The band gap, density and volume per atom of 9 crystals of three elements were computed at the PBE+D3(BJ) level with Quantum ESPRESSO 7.5. The table below collects the results. Mean atomic masses were taken from the formulas and did not come from the calculations.

| crystal | structure | mean atomic mass (u) | band gap (eV) | density (g/cm³) | volume per atom (Å³) |
|---|---|---|---|---|---|
| SrIBr | P4/nmm | 98 | 3.14 | 4.4 | 37.321 |
| Zn2BiBr | R3m | 105 | 0.00 | 5.8 | 30.255 |
| Sr4As2O | I4/mmm | 74 | 1.16 | 4.6 | 26.916 |
| BiSCl | Pnma | 92 | 1.78 | 6.1 | 25.265 |
| GaAl3As4 | P-43m | 56 | 1.12 | 4.1 | 22.818 |
| AgS2N | Imm2 | 46 | 0.00 | 4.4 | 17.584 |
| ZnSn3O4 | Pmm2 | 61 | 0.57 | 5.8 | 17.353 |
| BaSrO20 | P422 | 25 | 0.00 | 3.0 | 13.560 |
| Si2CO2 | I-4m2 | 20 | 2.68 | 3.1 | 10.716 |

A higher density generally went together with a higher mean atomic mass. ZnSn3O4 was an exception when compared with SrIBr. Its density was higher, 5.8 g/cm³ against 4.4 g/cm³, and yet its mean atomic mass was lower, 61 u against 98 u. Although its atoms were heavier, SrIBr was the less dense of the two because they took up more room, with a volume per atom of 37.321 Å³ against 17.353 Å³ for ZnSn3O4. Of all entries, the density of BiSCl was highest (6.1 g/cm³), and that of BaSrO20 was lowest (3.0 g/cm³).